A table of density, volume per atom, elastic constant C44 and transverse speed of sound for elemental crystals

I calculated the density, volume per atom, elastic constant C44 and transverse speed of sound of 9 elemental crystals with LAK. The program used was VASP 6.6.1. The results are collected in the table.

```
crystal  structure  density (g/cm³)  volume per atom (Å³)  C44 (GPa)  transverse speed of sound (km/s)
Ru             fcc           11.872                  14.1        219                              3.72
Ni             fcc            8.736                  11.2        144                              3.51
Rh             fcc           11.786                  14.5        162                              3.38
Co             fcc            8.463                  11.6        158                              3.34
Ge         diamond            4.965                  24.3         64                              3.26
Ti             fcc            4.367                  18.2         73                              3.15
Sn         diamond            5.178                  38.1         30                              2.14
Ta             bcc           15.806                  19.0         85                              2.00
Au             fcc           16.988                  19.3         16                              0.84
```

Ru has a transverse speed of sound of 3.72 km/s. This is the highest transverse speed of sound in the table. Au has the lowest transverse speed of sound, at 0.84 km/s. When the transverse speed of sound is higher, the elastic constant C44 is usually higher too. One exception can be seen when Ge is compared with Ta. Ge has the higher transverse speed of sound, 3.26 km/s against 2.00 km/s. But its elastic constant C44 is lower, 64 GPa against 85 GPa.